### Computed volume per atom, formation energy and density for a set of crystals that contain nitrogen

The data set covers 8 crystals that contain nitrogen. For each of them the volume per atom, formation energy and density were calculated in UPET with PET-OMat-S, and the results are listed in the table.

| crystal | structure | volume per atom (Å³) | formation energy (eV/atom) | density (g/cm³) |
|---|---|---|---|---|
| Ni4N | P-43m | 10.700 | 0.1722 | 7.722 |
| In4Sb3N | P-43m | 30.312 | 0.0922 | 5.742 |
| ZnSnN2 | R3m | 14.028 | 0.0791 | 6.277 |
| ZnSnN2 | Pna2_1 | 13.943 | -0.0182 | 6.315 |
| NbV2N3 | P-62m | 10.258 | -1.0170 | 6.389 |
| YSc3In2N6 | Pmm2 | 12.580 | -1.1506 | 5.912 |
| HfSi2N4 | I-42d | 10.567 | -1.2022 | 6.526 |
| Zr3N4 | R-3m | 12.417 | -1.5800 | 6.299 |

Of all entries, Ni4N has the highest density, at 7.722 g/cm³, while In4Sb3N has the lowest density, at 5.742 g/cm³. As a rule, though not without exceptions, the crystals whose volume per atom is larger are those whose density is lower.

An example that runs the other way is Ni4N, whose volume per atom of 10.700 Å³ is larger than the 10.258 Å³ of NbV2N3, while its density, 7.722 g/cm³, is higher than the 6.389 g/cm³ found for NbV2N3. The higher density of Ni4N despite its larger volume per atom comes down to atomic mass alone. Its atoms weigh 50 u on average, compared with 39 u for NbV2N3, and because density is mean atomic mass over volume per atom, the heavier atoms outweigh the extra room.